Listed below are the formation energy and effective hole mass of 11 crystals that contain lutetium, as calculated with PBEsol in GPAW 26.7.0. Unlike the other columns, the mean atomic mass is simply worked out from the formula.

```
crystal,formation energy (eV/atom),mean atomic mass (u),hole mass (mₑ)
Na2LuAgI6 (Fm-3m),-1.0928,109,0.446
Cs2LuAgI6 (Fm-3m),-1.3971,131,0.472
LuAgSe2 (P2_12_12_1),-1.1353,110,0.496
LiLu4CuAg2S8 (Cm),-1.4596,78,0.539
LuScB2S6 (R-3),-1.1294,43,0.564
Lu2ZnO4 (I4/mmm),-2.5948,68,0.704
LuScO3 (R-3c),-3.3511,54,0.814
Lu2ScTaO7 (Ama2),-3.3922,63,1.673
LuNbO4 (C2/c),-3.2175,55,1.740
LuScTa2O8 (P2),-3.2482,59,2.054
LuTaO4 (Pc),-3.2374,70,2.365
```

Of all crystals here, Na2LuAgI6 comes out with the smallest effective hole mass, 0.446 mₑ. At the other end is LuTaO4, with 2.365 mₑ. Crystals with a higher formation energy mostly have a smaller effective hole mass. LuTaO4 and Lu2ScTaO7 go against this tendency. With a formation energy of -3.2374 eV/atom, LuTaO4 is above Lu2ScTaO7 (-3.3922 eV/atom), while the effective hole mass of LuTaO4, 2.365 mₑ, is larger than that of Lu2ScTaO7, 1.673 mₑ. Splitting the table helps here: the 3 crystals that contain tantalum have an average effective hole mass of 2.031 mₑ, the other crystals one of 0.722 mₑ.